Crystals that contain antimony: shear modulus and transverse speed of sound

Below are shear modulus and transverse speed of sound for 21 crystals that contain antimony. Every value is a calculated result. The calculations used SevenNet-l3i5 and were run in SevenNet 0.13.0.

```
crystal                shear modulus (GPa)  transverse speed of sound (km/s)
GaSbTe3 (Cc)                          4.99                              0.97
Cd3Sb2 (Pn-3m)                        6.94                              1.09
SbNO (I2_12_12_1)                    11.31                              1.66
Ca3Al2GaSb (Imm2)                    17.86                              2.36
AlGa2InSb3As (Cm)                    18.10                              1.90
GaAlSb2 (P4/mmm)                     20.60                              1.86
Ga7Sb2As5 (R3m)                      26.07                              2.24
MgPtSb (half-Heusler)                28.32                              1.79
B3SbO6 (C2)                          30.21                              2.93
TiCuSb (P6_3/mmc)                    31.14                              2.02
Al2B2SbAs3 (Cm)                      32.80                              2.70
AlGa4SbAs2P2 (Cm)                    32.86                              2.70
AlGa4SbP4 (Cm)                       36.02                              2.97
SbAsO5 (C2/c)                        38.17                              2.85
TaNb3In2Ge4Sb2 (I4mm)                39.48                              2.12
Y2V2AlSb (Amm2)                      40.48                              2.74
Sr2BiSbO6 (C2/m)                     41.76                              2.53
Sb2AsPO10 (C2)                       42.38                              3.07
TaFeSb (half-Heusler)                58.79                              2.28
Li16Sb2N8O (R-3)                     59.50                              4.47
LaSbO4 (Cmc2_1)                      61.13                              3.09
```

The highest transverse speed of sound in the table is that of Li16Sb2N8O, 4.47 km/s. The lowest is that of GaSbTe3, 0.97 km/s. Sorting by shear modulus gives a rough picture of the transverse speed of sound. Crystals with a higher shear modulus mostly also have a higher transverse speed of sound.

The tendency does not hold for every pair. For TaFeSb, the shear modulus is higher than for B3SbO6 (58.79 GPa and 30.21 GPa), but the transverse speed of sound is lower (2.28 km/s and 2.93 km/s). Averaged over the 7 crystals that contain oxygen, the transverse speed of sound is 2.94 km/s. Averaged over the others, it is 2.12 km/s.